## Results for crystals that contain platinum: bulk modulus, Young's modulus and formation energy

The table lists the bulk modulus, Young's modulus and formation energy of 6 crystals that contain platinum, as calculated with rev-vdW-DF2 in VASP 6.6.1. Whether all of these crystals can be made is not shown by calculations of this kind, and some exist only on paper.

```
crystal    structure  bulk modulus (GPa)  Young's modulus (GPa)  formation energy (eV/atom)
PtTe2      CdI2 type               61.36                  87.56                       -0.38
PdPtSe2S2       P2_1               45.77                  55.29                       -0.30
HfPtSe2S2         Pm               37.98                  56.25                       -0.92
TiPtSe2S2         Cm               40.26                  57.82                       -0.83
PtSe2      CdI2 type               59.84                  92.36                       -0.38
ZrPtSe2S2         Pm               37.22                  54.49                       -0.91
```

Of the listed crystals, PdPtSe2S2 has the highest formation energy, at -0.30 eV/atom, and HfPtSe2S2 the lowest, at -0.92 eV/atom. Crystals with a higher bulk modulus mostly have a higher formation energy as well. One exception is given by PtTe2 and PdPtSe2S2, with values of bulk modulus of 61.36 GPa and 45.77 GPa and values of formation energy of -0.38 eV/atom and -0.30 eV/atom. Here the crystal with the higher bulk modulus, PtTe2, has the lower formation energy.